### Maximum zone-centre phonon frequency without LO shift and density of crystals of space group C2/m

Here you find 15 crystals of space group C2/m with their maximum zone-centre phonon frequency without LO shift and density, all calculated with MACE-MPA-0 using MACE 0.3.16.

```
crystal,"max. phonon at Γ, no LO shift (cm⁻¹)",density (g/cm³)
HgSiO3,798.1,7.517
ZrTiO4,770.6,4.056
LaMg2TaO6,767.3,5.562
Zr3Hf2O10,646.6,7.803
Ti4AlN5,645.6,5.091
Zn6HgO7,489.3,7.401
NaNiO2,486.3,4.591
VWSi4,380.4,7.290
Al6Co5Pd,367.2,6.451
LuAlSe3,321.9,6.021
ZrZnTl2S4,288.9,5.992
NbCuSe3,257.4,5.552
Mg3Zn2Se5,249.2,4.916
LiAg3Cl4,204.3,4.637
GeBiSbTe4,142.5,6.928
```

In this table, maximum zone-centre phonon frequency without LO shift and density are not related in any clear way. The highest density in the table belongs to Zr3Hf2O10 (7.803 g/cm³), the lowest to ZrTiO4 (4.056 g/cm³).

Calculations of this kind do not tell us whether all of these crystals can be made, and some of them exist only on paper.